All values in this table were calculated with rev-vdW-DF2, using VASP 6.6.1. It covers the maximum gap near the Fermi level and change in volume per atom of 13 antimony-doped crystals.

```
crystal      crystal structure                      defect  max. gap near the Fermi level (eV)  change in volume (%)
W2Te3S                    P3m1  Sb-doped, cell of 24 atoms                                 0.2                 1.998
W2Mo2Te5Se3               P3m1  Sb-doped, cell of 36 atoms                                 0.2                -0.313
WMo3Te8                  P-6m2  Sb-doped, cell of 36 atoms                                 0.3                -0.780
W4Te2Se3S3                P3m1  Sb-doped, cell of 36 atoms                                 0.3                -0.558
ZrSe2                CdI2 type  Sb-doped, cell of 27 atoms                                 0.3                 0.362
GeBi2Te4                   R3m  Sb-doped, cell of 28 atoms                                 0.3                -0.519
PbSe                      Cmcm  Sb-doped, cell of 24 atoms                                 0.4                 0.934
W2Te2SeS                  P3m1  Sb-doped, cell of 24 atoms                                 0.5                -0.230
SnPb3O4                   P4mm  Sb-doped, cell of 32 atoms                                 0.9                -2.376
CdH2O2                   P-3m1  Sb-doped, cell of 45 atoms                                 1.4                 2.843
SiH                      P-3m1  Sb-doped, cell of 36 atoms                                 1.5                 2.801
SnCl2                     Pnma  Sb-doped, cell of 24 atoms                                 1.6                 3.067
MgPb3O4                   P4mm  Sb-doped, cell of 32 atoms                                 1.6                -3.014
```

No clear relation between the change in volume per atom and the maximum gap near the Fermi level was found in this table. The mean change in volume per atom was -1.485 % among the 3 crystals that contain lead and 0.867 % among the rest. Sb-doped SnCl2 came out with the largest change in volume per atom, 3.067 %. At the other end, Sb-doped MgPb3O4 gave -3.014 %.